Crystals of space group P4/mmm: Fermi velocity, volume per atom and density

The table lists Fermi velocity, volume per atom and density for 12 crystals of space group P4/mmm, calculated with PBE+D3(BJ) in VASP.

```json
[
  {"crystal": "CuI2", "mean Fermi velocity (×10⁵ m/s)": 5.803, "volume per atom (Å³)": 37.4, "density (g/cm³)": 4.70},
  {"crystal": "CuCl2", "mean Fermi velocity (×10⁵ m/s)": 4.181, "volume per atom (Å³)": 25.0, "density (g/cm³)": 2.98},
  {"crystal": "AlTlAs2", "mean Fermi velocity (×10⁵ m/s)": 8.470, "volume per atom (Å³)": 21.5, "density (g/cm³)": 7.36},
  {"crystal": "InAg", "mean Fermi velocity (×10⁵ m/s)": 12.069, "volume per atom (Å³)": 20.1, "density (g/cm³)": 9.20},
  {"crystal": "LiIn", "mean Fermi velocity (×10⁵ m/s)": 11.990, "volume per atom (Å³)": 18.4, "density (g/cm³)": 5.50},
  {"crystal": "GaCuS2", "mean Fermi velocity (×10⁵ m/s)": 6.972, "volume per atom (Å³)": 15.4, "density (g/cm³)": 5.31},
  {"crystal": "KCuF2", "mean Fermi velocity (×10⁵ m/s)": 1.583, "volume per atom (Å³)": 15.3, "density (g/cm³)": 3.82},
  {"crystal": "NaCuF2", "mean Fermi velocity (×10⁵ m/s)": 1.835, "volume per atom (Å³)": 11.9, "density (g/cm³)": 4.34},
  {"crystal": "CdCuO2", "mean Fermi velocity (×10⁵ m/s)": 6.108, "volume per atom (Å³)": 11.7, "density (g/cm³)": 7.41},
  {"crystal": "LiCuF2", "mean Fermi velocity (×10⁵ m/s)": 2.033, "volume per atom (Å³)": 10.5, "density (g/cm³)": 4.28},
  {"crystal": "AlCuO2", "mean Fermi velocity (×10⁵ m/s)": 1.790, "volume per atom (Å³)": 10.5, "density (g/cm³)": 4.85},
  {"crystal": "CuScO2", "mean Fermi velocity (×10⁵ m/s)": 5.263, "volume per atom (Å³)": 10.4, "density (g/cm³)": 5.60}
]
```

InAg has the highest density in the table, 9.20 g/cm³, and CuCl2 the lowest, 2.98 g/cm³. A higher density is mostly found in crystals whose Fermi velocity is higher. CuCl2 does not fit this trend. Its Fermi velocity is higher than that of AlCuO2 (4.181 ×10⁵ m/s against 1.790 ×10⁵ m/s), yet its density is lower (2.98 g/cm³ against 4.85 g/cm³).